## Crystals of four elements, effective electron mass and minimum direct gap

For 14 crystals of four elements I computed the effective electron mass and minimum direct gap using MS2 as implemented in VASP. The values are collected below. Before these calculations I relaxed the structures with PBEsol. Mean atomic masses follow from the formulas and are given here only for comparison. These results say nothing about whether each crystal can actually be made, and some exist only on paper.

```
crystal,structure,mean atomic mass (u),electron mass (mₑ),minimum direct gap (eV)
Sc2In2BN5,Cm,40.04,0.25,0.94
ScInCu2O4,C2/m,43.86,0.53,1.31
Li2YTe2F,Cmmm,62.83,0.34,1.25
K2YTe2F,Cmmm,73.55,0.36,1.72
Sr2NbBiO6,Pmm2,57.31,1.84,2.16
AlGaInAs3,Imm2,72.72,0.07,0.93
LiIn2CuSe4,I-4,77.00,0.12,0.75
Y2AlBN4,Pm,33.95,0.52,0.76
BaSn2PbO6,Pmm2,67.79,0.25,2.19
AlGaIn2N4,P3m1,47.80,0.09,0.50
NbPb2BiO6,Pmm2,81.23,0.57,1.73
AlGa4InN6,P3m1,42.06,0.16,1.10
AlIn2SbAs2,P3m1,88.04,0.03,0.30
AlInSbP,P3m1,73.63,0.11,0.48
```

I see the effective electron mass and the minimum direct gap rising together in most cases: a crystal with a larger effective electron mass usually has a larger minimum direct gap. Compare ScInCu2O4 with BaSn2PbO6: the first has the larger effective electron mass (0.53 mₑ against 0.25 mₑ) and still the smaller minimum direct gap (1.31 eV against 2.19 eV).

A further exception appears when I compare Y2AlBN4 with AlGa4InN6. Y2AlBN4 has the larger effective electron mass of the two, 0.52 mₑ against 0.16 mₑ, yet the minimum direct gap of Y2AlBN4 is smaller, with 0.76 eV against 1.10 eV for AlGa4InN6. In this set the effective electron mass is smallest for AlIn2SbAs2 (0.03 mₑ) and largest for Sr2NbBiO6 (1.84 mₑ). The 4 crystals that contain oxygen have a mean effective electron mass of 0.80 mₑ, the others one of 0.21 mₑ.